### Minimum direct gaps for a set of crystals that contain aluminium

We calculate the minimum direct gaps of 8 crystals that contain aluminium. We use r2SCAN and run the calculations in GPAW 26.7.0. The table below shows the results. The crystal structures come from an earlier relaxation with PBEsol. The column of mean atomic mass needs no calculation. The formula determines it.

```
crystal	structure	minimum direct gap (eV)	mean atomic mass (u)
Al5GaN6	P3m1	4.2	24.06
Al3GaO6	R-3	5.6	24.67
GaAl3N4	Pm	4.2	25.84
AlGaO3	R3m	3.7	28.94
ScAlAsP	Pmm2	1.7	44.46
Al2InAs3	P3m1	1.4	65.59
Al3InSbAs3	Cm	1.3	67.79
AlGa2SbAs2	P3m1	0.3	73.01
```

As a rule, a larger minimum direct gap comes with a lower mean atomic mass. The rule is a tendency, not a law. Al5GaN6 has a minimum direct gap of 4.2 eV and a mean atomic mass of 24.06 u. Al3GaO6 has a larger minimum direct gap, 5.6 eV. Its mean atomic mass, 24.67 u, is nonetheless higher. This pair goes against the trend. The mean minimum direct gap is 1.2 eV for the 4 crystals that contain arsenic and 4.4 eV for all others. The minimum direct gap ranges from 0.3 eV for AlGa2SbAs2 to 5.6 eV for Al3GaO6.